## Calculated maximum zone-centre phonon frequency without LO shift, minimum direct gap and lattice parameter a of crystals of space group Pmm2 that contain tin

The values in the table were not taken from experiment but calculated with PBE in VASP 6.6.1: they gave the maximum zone-centre phonon frequency without LO shift, minimum direct gap and lattice parameter a of 8 crystals of space group Pmm2 that contain tin. The mean atomic mass in the table was not a result of the calculations but followed directly from the formula.

| crystal | max. phonon at Γ, no LO shift (cm⁻¹) | minimum direct gap (eV) | mean atomic mass (u) | a (Å) |
|---|---|---|---|---|
| SnPbTe2 | 76.4 | 0.22 | 145 | 4.58 |
| Si3Ge4Sn | 387.4 | 0.34 | 62 | 4.06 |
| HfTiSn2O6 | 759.7 | 1.61 | 56 | 3.98 |
| ScTaSn2O6 | 776.1 | 2.15 | 56 | 3.94 |
| KLaSn2O6 | 699.0 | 1.67 | 51 | 4.10 |
| TiGe2SnO6 | 846.5 | 2.00 | 41 | 3.78 |
| Si7Sn | 487.5 | 0.42 | 39 | 3.96 |
| Ca2TiSnO6 | 754.7 | 3.23 | 34 | 3.95 |

The largest minimum direct gap in the table belonged to Ca2TiSnO6, at 3.23 eV, while SnPbTe2 had the smallest minimum direct gap, at 0.22 eV. On the whole, the minimum direct gap was larger where the maximum zone-centre phonon frequency without LO shift was higher. For TiGe2SnO6 compared with Ca2TiSnO6, the tendency was reversed. The maximum zone-centre phonon frequency without LO shift was 846.5 cm⁻¹ against 754.7 cm⁻¹, while the minimum direct gap was 2.00 eV against 3.23 eV, so TiGe2SnO6 had the higher maximum zone-centre phonon frequency without LO shift and still the smaller minimum direct gap. The 5 crystals that contain oxygen had a mean minimum direct gap of 2.13 eV, against 0.33 eV for the rest.